**Calculated surface energy, minimum direct gap and electron affinity of films that contain tungsten**

The table that follows reports the surface energy, minimum direct gap and electron affinity of 8 films that contain tungsten, each calculated with r2SCAN in VASP.

<table>
<tr><th>crystal</th><th>crystal structure</th><th>film</th><th>surface energy (J/m²)</th><th>minimum direct gap (eV)</th><th>electron affinity (eV)</th></tr>
<tr><td>WO3(11-20)</td><td>P6/mmm</td><td>8.7 Å</td><td>1.3</td><td>1.15</td><td>6.132</td></tr>
<tr><td>TiWO5(100)</td><td>Pmn2_1</td><td>9.4 Å</td><td>0.9</td><td>1.87</td><td>5.344</td></tr>
<tr><td>YWN3(001)</td><td>C2/c</td><td>5.8 Å</td><td>1.5</td><td>2.03</td><td>3.417</td></tr>
<tr><td>Sr2MgWO6(100)</td><td>I4/m</td><td>5.6 Å</td><td>1.3</td><td>3.08</td><td>1.933</td></tr>
<tr><td>ZnWO4(010)</td><td>P2/c</td><td>11.4 Å</td><td>0.5</td><td>3.55</td><td>4.057</td></tr>
<tr><td>SrWO4(001)</td><td>I4_1/a</td><td>8.9 Å</td><td>0.5</td><td>4.82</td><td>2.741</td></tr>
<tr><td>BaWO4(001)</td><td>I4_1/a</td><td>6.3 Å</td><td>0.4</td><td>5.08</td><td>1.991</td></tr>
<tr><td>CaWO4(101)</td><td>I4_1/a</td><td>4.7 Å</td><td>0.6</td><td>5.48</td><td>2.131</td></tr>
</table>

Among these crystals, YWN3(001) has the highest surface energy at 1.5 J/m², while BaWO4(001) has the lowest at 0.4 J/m². Crystals with a higher surface energy tend to have a smaller minimum direct gap. An exception is YWN3(001): its surface energy is higher than that of WO3(11-20) (1.5 J/m² against 1.3 J/m²), yet its minimum direct gap is larger (2.03 eV against 1.15 eV).